Table of gap between filled and empty levels and defect formation energy for point defects in crystals that contain oxygen

Using PBEsol as implemented in Quantum ESPRESSO 7.5, the gap between filled and empty levels and defect formation energy were computed for 11 point defects in crystals that contain oxygen. The table summarizes these values.

| crystal | crystal structure | defect | gap between filled and empty levels (eV) | defect formation energy (eV) |
|---|---|---|---|---|
| TiO2 | I4_1/amd | Ti vacancy, cell of 29 atoms | 0.00 | 6.287 |
| BaTiO3 | P4mm | Ti vacancy, cell of 39 atoms | 0.00 | 14.643 |
| LaScO3 | Pnma | O vacancy (5-fold site), cell of 39 atoms | 0.79 | 6.583 |
| ZrHf3O8 | I-42m | Zr-on-Hf antisite (site 1 of 2), cell of 24 atoms | 4.32 | 0.243 |
| Zr2HfTiO8 | I-4 | O vacancy (3-fold site), cell of 23 atoms | 0.50 | 5.884 |
| Cd2SnO4 | Pbam | O vacancy (1-fold site), cell of 27 atoms | 0.00 | 3.358 |
| LiGaSiO4 | C2/m | H interstitial, cell of 29 atoms | 0.00 | 2.219 |
| MgZn5O6 | P3m1 | Mg-on-Zn antisite (site 1 of 5), cell of 36 atoms | 1.05 | -2.416 |
| Mg2ZnO3 | P-3m1 | Mg-on-Zn antisite, cell of 24 atoms | 3.30 | -2.875 |
| YNbO4 | P2/c | O vacancy (4-fold site), cell of 23 atoms | 0.86 | 5.785 |
| MgZn3O4 | P3m1 | O interstitial, cell of 33 atoms | 1.30 | 1.576 |

The highest defect formation energy in the table belongs to the Ti vacancy in BaTiO3 (14.643 eV), while the Mg-on-Zn antisite in Mg2ZnO3 has the lowest (-2.875 eV). The defect formation energy and the gap between filled and empty levels tend to move in opposite directions: most crystals with a higher defect formation energy have a smaller gap between filled and empty levels.

A case that does not fit is that of the O vacancy in LaScO3 and the O vacancy in Cd2SnO4. The defect formation energy is 6.583 eV for the O vacancy in LaScO3 and 3.358 eV for the O vacancy in Cd2SnO4, and the gap between filled and empty levels is 0.79 eV and 0.00 eV, so the crystal with the higher defect formation energy here has the larger gap between filled and empty levels. Averaged over the 3 crystals that contain titanium, the defect formation energy is 8.938 eV. For the remaining crystals the mean is 1.809 eV.